**Surface energy and electron affinity of films with (001) faces from calculation**

Calculations with PBE in VASP supply the surface energy and electron affinity of 12 films with (001) faces, and the table collects the results.

<table>
<tr><th>crystal</th><th>crystal structure</th><th>film</th><th>surface energy (J/m²)</th><th>electron affinity (eV)</th></tr>
<tr><td>SrZrO3(001)</td><td>Pnma</td><td>8.7 Å</td><td>1.086</td><td>2.15</td></tr>
<tr><td>CuP2(001)</td><td>P2_1/c</td><td>13.9 Å</td><td>1.134</td><td>5.12</td></tr>
<tr><td>LiH(001)</td><td>rock salt</td><td>22.1 Å</td><td>0.317</td><td>1.70</td></tr>
<tr><td>GeO2(001)</td><td>Pa-3</td><td>9.5 Å</td><td>0.845</td><td>5.57</td></tr>
<tr><td>MoSBr(001)</td><td>F-43m</td><td>5.0 Å</td><td>0.269</td><td>4.54</td></tr>
<tr><td>ScAlO3(001)</td><td>C2/m</td><td>17.3 Å</td><td>1.509</td><td>3.02</td></tr>
<tr><td>Na3AsS4(001)</td><td>P-42_1c</td><td>7.2 Å</td><td>0.225</td><td>4.04</td></tr>
<tr><td>ZnS2(001)</td><td>Pa-3</td><td>9.0 Å</td><td>0.204</td><td>3.83</td></tr>
<tr><td>ZnP2(001)</td><td>P2_1/c</td><td>7.4 Å</td><td>0.678</td><td>4.78</td></tr>
<tr><td>ZnF2(001)</td><td>rutile</td><td>6.3 Å</td><td>0.542</td><td>4.45</td></tr>
<tr><td>MgTiN2(001)</td><td>Pnma</td><td>10.7 Å</td><td>1.372</td><td>2.82</td></tr>
<tr><td>TiCu4S4(001)</td><td>I-42m</td><td>16.0 Å</td><td>0.246</td><td>4.59</td></tr>
</table>

The surface energy ranges from 0.204 J/m² for ZnS2(001) up to 1.509 J/m² for ScAlO3(001), so these two crystals mark the lowest and the highest surface energy in the table. For this set of crystals, the surface energy and the electron affinity vary largely independently of one another. The 4 crystals that contain sulfur have a mean surface energy of 0.236 J/m², compared with 0.935 J/m² for the remaining ones.